Computed values of densities of states near the Fermi level for crystals that contain tungsten

Calculations with PBE in CP2K 2026.2 were carried out for 19 crystals that contain tungsten, and the resulting densities of states near the Fermi level are tabulated below. All structures used here had been relaxed beforehand, with rev-vdW-DF2. Unlike the other columns, the mean atomic mass is obtained from the formula alone and was not calculated.

```
crystal    structure  DOS within 0.2 eV of the Fermi level (states/eV per atom)  mean atomic mass (u)
W4PBr           P4mm                                                      0.657                141.04
CrWP2I2        P-6m2                                                      0.667                 91.93
MnWP2Br2       P-6m2                                                      0.365                 76.76
HfWTe4          P2/m                                                      0.602                145.46
HfWS4           P3m1                                                      0.266                 81.76
HfWSeS3         P3m1                                                      0.257                 89.58
WMoP2Br2       P-6m2                                                      0.984                 83.59
WPbTe2S2        P3m1                                                      0.578                118.39
W4PI            P4mm                                                      0.668                148.87
TiWSeS3         P3m1                                                      0.277                 67.81
HfWTe4          P3m1                                                      0.311                145.46
TaWTe4         P-6m2                                                      0.500                145.86
TaWTe3Se        P3m1                                                      0.520                137.76
ZnWPb2O5        P3m1                                                      0.464                 82.62
ReWSe4         P-6m2                                                      0.548                114.32
TaWSe4         P-6m2                                                      0.432                113.45
VWP2Cl2        P-6m2                                                      0.737                 61.27
WAsBr          P-6m2                                                      0.749                112.89
NbWTe2Se2       P3m1                                                      0.550                114.98
```

The highest density of states near the Fermi level in the table is found for WMoP2Br2, at 0.984 states/eV per atom, and the lowest density of states near the Fermi level for HfWSeS3, at 0.257 states/eV per atom. For the crystals listed here, the density of states near the Fermi level cannot be predicted from the mean atomic mass in any clear way. A mean density of states near the Fermi level of 0.345 states/eV per atom is obtained for the 4 crystals that contain sulfur, and one of 0.584 states/eV per atom for the rest.